Computed transverse speed of sound, volume per atom and longitudinal speed of sound for crystals that contain indium

Listed here are transverse speed of sound, volume per atom and longitudinal speed of sound for 14 crystals that contain indium. The values were obtained from calculations with MACE-MPA-0 in MACE.

\begin{tabular}{lrrrr}
\hline
crystal & structure & transverse speed of sound (km/s) & volume per atom (Å³) & longitudinal speed of sound (km/s) \\
\hline
AlGa2InO6 & R3 & 3.718 & 10.35 & 6.98 \\
AlInP2 & P-4m2 & 3.316 & 23.49 & 6.23 \\
Y3InO6 & R3 & 3.234 & 14.56 & 6.29 \\
Al2In2AsP3 & Cmm2 & 3.018 & 24.09 & 5.72 \\
AlInAs2 & Amm2 & 2.372 & 21.15 & 4.47 \\
AlInCu2O5 & P6\_3/mmc & 2.275 & 11.62 & 5.79 \\
GaInAsN & P3m1 & 2.151 & 19.52 & 4.42 \\
Al2GaIn3Sb3As3 & Pm & 2.116 & 29.48 & 4.00 \\
In2Cu2O5 & P6\_3/mmc & 2.038 & 13.16 & 5.10 \\
In3Ni2Au & Cmmm & 2.012 & 19.40 & 3.84 \\
AlIn2Sb3 & I-4m2 & 1.941 & 33.84 & 3.69 \\
In2SeS & P4/mmm & 1.675 & 24.58 & 2.93 \\
AlInBi2 & P-4m2 & 1.333 & 36.19 & 2.77 \\
GaInSe3 & R32 & 1.075 & 24.32 & 3.42 \\
\hline
\end{tabular}

In general, the longitudinal speed of sound is lower where the volume per atom is larger. One exception is given by Al2In2AsP3 and In3Ni2Au, with values of volume per atom of 24.09 Å³ and 19.40 Å³ and values of longitudinal speed of sound of 5.72 km/s and 3.84 km/s. Here the crystal with the larger volume per atom, Al2In2AsP3, has the higher longitudinal speed of sound. Values of longitudinal speed of sound of 5.72 km/s for Al2In2AsP3 and 3.42 km/s for GaInSe3 are found, despite nearly equal values of volume per atom of 24.09 Å³ and 24.32 Å³.